Calculated density and volume per atom of crystals of two elements

For 15 crystals of two elements, density and volume per atom were computed at the PET-OMAD-S level using UPET 0.3.1 and are summarized in the table.

```
crystal   structure  density (g/cm³)  volume per atom (Å³)
K3Ag     Cu3Au type              2.1                  44.5
SiPb2          Imm2              7.4                  33.2
La2Tl      P6_3/mmc              8.6                  31.0
SnSb           Pmma              7.2                  27.6
In2O3          R-3m              3.5                  26.4
Si5Pb          P3m1              4.2                  22.8
HfNb2         P-3m1             10.8                  18.7
Nb3W          Fm-3m             11.3                  17.0
MgZn2          C2/c              5.4                  16.0
TaP       NiAs type             11.4                  15.4
SiO2         C222_1              2.2                  15.4
PtIr7          Fmm2             22.6                  14.2
NaH       rock salt              1.4                  13.8
MgB        P6_3/mmc              2.3                  12.8
WC           P6_3mc             12.9                  12.6
```

Volume per atom and density show no systematic correlation here. Densities are obtained as mean atomic mass over volume per atom. A factor of 1.6605 converts u/Å³ into g/cm³.